**Transverse speed of sound, density and shear modulus for a set of crystals of 5 elements**

Below are calculated values of transverse speed of sound, density and shear modulus for 10 crystals of 5 elements. The calculations used Stillinger-Weber in LAMMPS.

```
crystal         structure  transverse speed of sound (km/s)  density (g/cm³)  shear modulus (GPa)
ZnHg3TeSe2S            Pm                             1.637            7.538                 20.2
Zn3CdHg2Te3Se3       P31m                             1.769            6.631                 20.7
Cd2Hg2TeSeS2         Amm2                             1.917            6.716                 24.7
Zn3CdHg2Se3S3          Cm                             2.160            6.085                 28.4
Zn2Cd2Te2SeS         Amm2                             2.218            5.510                 27.1
Zn3Cd8HgSe10S2         P1                             2.340            5.733                 31.4
Zn3CdTe2SeS          Pmm2                             2.368            5.376                 30.1
Zn5CdTe2Se3S           Cm                             2.461            5.336                 32.3
Zn2Cd2TeSeS2         Amm2                             2.532            5.177                 33.2
Zn3CdTeSeS2            Cm                             2.599            5.022                 33.9
```

The density tends to fall as the transverse speed of sound rises. Some crystals do not follow this. Cd2Hg2TeSeS2 has a higher transverse speed of sound than Zn3CdHg2Te3Se3, at 1.917 km/s against 1.769 km/s. Yet its density is higher, at 6.716 g/cm³ against 6.631 g/cm³. The transverse speed of sound ranges from 1.637 km/s for ZnHg3TeSe2S to 2.599 km/s for Zn3CdTeSeS2. Averaged over the 5 crystals that contain mercury, the transverse speed of sound is 1.965 km/s. Averaged over all others, it is 2.436 km/s.